Minimum optical phonon frequency, volume per atom and density of crystals that contain lanthanum

Calculated minimum optical phonon frequency, volume per atom and density of 16 crystals that contain lanthanum (PET-OMat-S, UPET 0.3.1).

| crystal | min. optical phonon at Γ (cm⁻¹) | volume per atom (Å³) | density (g/cm³) |
|---|---|---|---|
| LaMg2Ge2 (P-3m1) | 105 | 25.376 | 4.36 |
| CsLaSn2S6 (P4/mmm) | -90 | 25.901 | 4.50 |
| NaLaAsI (P4/mmm) | -28 | 31.700 | 4.76 |
| CaLa5 (C2/m) | 29 | 37.998 | 5.35 |
| LaAl2FeO6 (Fm-3m) | -266 | 10.544 | 5.43 |
| La3Al2FeO9 (P4/mmm) | 72 | 11.224 | 6.61 |
| La2GaIn (P4/mmm) | 70 | 28.964 | 6.63 |
| LaCdGe (P-6m2) | -44 | 26.143 | 6.86 |
| LaMgAlAu (F-43m) | 71 | 23.147 | 6.94 |
| La2ZnNiSb4 (P-4m2) | -37 | 25.102 | 7.35 |
| LaHf3Bi5 (P-62m) | 12 | 40.829 | 7.77 |
| LaInCu2 (Heusler) | 74 | 20.255 | 7.80 |
| LaPb2BiO6 (R-3) | 50 | 17.184 | 8.29 |
| LaZn2Re (P4/mmm) | 91 | 19.122 | 9.90 |
| LaAlAu3Si (P2/m) | -27 | 19.862 | 10.94 |
| LaHg2 (P6/mmm) | 34 | 27.069 | 11.04 |

These entries show no clear dependence of the volume per atom on the density. Dividing the mean atomic mass in u by the volume per atom in Å³ and multiplying by 1.6605 gives the density in g/cm³. LaHg2 has the highest density (11.04 g/cm³), LaMg2Ge2 the lowest density (4.36 g/cm³). Negative frequencies in this table denote imaginary frequencies. They indicate that the structure is not stable in this form.